## Calculated density of states near the Fermi level and substitution energy for oxygen-doped crystals

Here we look at 16 oxygen-doped crystals. The table shows their density of states near the Fermi level and substitution energy. We calculated these values with PBEsol, using Quantum ESPRESSO 7.5.

| crystal | crystal structure | defect | DOS within 0.4 eV of the Fermi level (states/eV per atom) | substitution energy (eV) |
|---|---|---|---|---|
| WN | wurtzite | O-doped, cell of 36 atoms | 0.63 | -1.70 |
| Ti4CN | I-4m2 | O-doped, cell of 30 atoms | 0.56 | -1.63 |
| WMoN2 | Pmm2 | O-doped, cell of 32 atoms | 0.53 | 0.00 |
| Ti2N | I4_1/amd | O-doped, cell of 30 atoms | 0.48 | -1.35 |
| TiMoN | P3m1 | O-doped, cell of 27 atoms | 0.46 | -0.44 |
| ZrTi4N5 | I4/m | O-doped, cell of 30 atoms | 0.43 | -1.56 |
| Hf8C5 | R-3m | O-doped, cell of 26 atoms | 0.36 | -3.87 |
| Ta4W2CN5 | Pm | O-doped, cell of 24 atoms | 0.33 | -0.56 |
| Zr4HfN5 | R-3m | O-doped, cell of 30 atoms | 0.33 | -1.41 |
| TaWMoN3 | P3m1 | O-doped, cell of 24 atoms | 0.33 | -0.35 |
| HfTa4NbC6 | P2/m | O-doped, cell of 24 atoms | 0.29 | -2.26 |
| Zr2CN | R-3m | O-doped, cell of 28 atoms | 0.25 | -1.82 |
| NbAsP | C2/m | O-doped, cell of 36 atoms | 0.21 | -0.44 |
| Ta4N5 | I4/m | O-doped, cell of 36 atoms | 0.21 | -1.22 |
| Zr4C3N | R-3m | O-doped, cell of 32 atoms | 0.20 | -1.81 |
| Li4RhH4 | I4/m | O-doped, cell of 36 atoms | 0.14 | -3.54 |

Which crystal has the highest substitution energy? The answer is O-doped WMoN2, with 0.00 eV. The lowest substitution energy is found for O-doped Hf8C5, with -3.87 eV. We looked for a connection between the substitution energy and the density of states near the Fermi level. In this table, none is clearly visible. All defects here are neutral. Their energies assume that atoms are exchanged with the pure elements.